Crystals that contain oxygen: computed effective hole mass, formation energy and effective electron mass

For 10 crystals that contain oxygen, the effective hole mass, formation energy and effective electron mass given here come from PBEsol calculations run in VASP 6.6.1.

```
crystal             hole mass (mₑ)  formation energy (eV/atom)  electron mass (mₑ)
SnCO4 (P321)                   0.5                       −0.81                 0.3
Bi4BrNO4 (C2/m)                1.0                       −0.81                 0.3
CaZn3O4 (I-42m)                1.1                       −1.82                 0.3
LuIn2BiO6 (P-3m1)              1.6                       −2.00                 0.4
YAlGaBiO6 (R3)                 1.6                       −2.50                 0.5
Ca3Ta4SnO14 (R-3m)             2.5                       −2.93                 0.7
TiO2 (I4_1/amd)                1.4                       −3.16                 0.6
LuYSi2O7 (C2/c)                2.6                       −3.32                 0.5
Lu4Ti3O12 (R-3)                0.9                       −3.40                 1.3
Zr3HfO8 (Cmmm)                 1.9                       −3.55                 0.8
```

As a rule, though not strictly, the formation energy falls as the effective electron mass rises in this table. Ca3Ta4SnO14 and LuYSi2O7 go against this tendency: Ca3Ta4SnO14 has the larger effective electron mass (0.7 mₑ against 0.5 mₑ), yet its formation energy is higher (−2.93 eV/atom against −3.32 eV/atom).